# Band gaps of crystals that contain magnesium from calculation

In a series of Quantum ESPRESSO 7.5 calculations with TPSS, the band gaps were determined for 10 crystals that contain magnesium, and the table summarizes the outcome. As a preliminary step, the crystal structures had been relaxed with PBEsol, and these structures were then used unchanged. No calculation was needed for the mean atomic mass, which is obtained directly from the chemical formula.

```
crystal	structure	mean atomic mass (u)	band gap (eV)
MgCd3O4	Amm2	53	0.362
MgMnPtO4	Imma	48	0.379
MgZn4CdO6	P3m1	41	0.485
MgCd3S4	Cmmm	61	0.492
MgZn2CdO4	Pm	41	0.837
Mg3FeF8	Cmmm	23	1.100
MgZnCdO3	P3m1	42	1.275
MgZn2O3	R3	34	1.661
MgZnAl4S8	F-43m	32	2.795
MgHF	half-Heusler	15	4.831
```

Within the table, MgHF has the largest band gap, at 4.831 eV, while MgCd3O4 has the smallest, at 0.362 eV. As a rule, though not without exceptions, the crystals with a higher mean atomic mass are those with a smaller band gap.

One pair that departs from this trend is MgCd3S4 and MgMnPtO4. Although the mean atomic mass of MgCd3S4 is higher (61 u compared with 48 u), its band gap of 0.492 eV is larger than the 0.379 eV found for MgMnPtO4. The 6 crystals that contain oxygen have a mean band gap of 0.833 eV, while the remaining crystals average 2.304 eV.